### Table of transverse speed of sound, elastic constant C13, longitudinal speed of sound and density for crystals that contain platinum

For 8 crystals that contain platinum, the transverse speed of sound, elastic constant C13, longitudinal speed of sound and density were calculated with PET-OMat-S in UPET. The results follow.

```
crystal            transverse speed of sound (km/s)  C13 (GPa)  longitudinal speed of sound (km/s)  density (g/cm³)
Al5PtRh4 (P4/m)                               2.954      164.7                                5.71             8.95
Al4CoNiPt2 (I4mm)                             2.259      158.8                                4.86             9.53
Fe2Ni2Pt (I4mm)                               2.740      151.2                                5.16            11.46
Fe2CoPt2 (I4mm)                               2.114      177.8                                4.43            14.04
PtPb (NiAs type)                              1.261       53.0                                2.76            14.37
Ag2PtIr (P4/mmm)                              1.634      128.6                                3.77            15.37
MnFePt6 (P4/mmm)                              2.092      159.5                                4.10            17.71
ThPt5 (P6/mmm)                                2.056      133.4                                4.06            17.83
```

No crystal in the table exceeds the elastic constant C13 of Fe2CoPt2, which is 177.8 GPa. None falls below that of PtPb, which is 53.0 GPa. Crystals with a higher elastic constant C13 tend to have a higher transverse speed of sound as well. An exception is Fe2CoPt2. With a higher elastic constant C13 than Fe2Ni2Pt (177.8 GPa and 151.2 GPa), it has the lower transverse speed of sound (2.114 km/s and 2.740 km/s).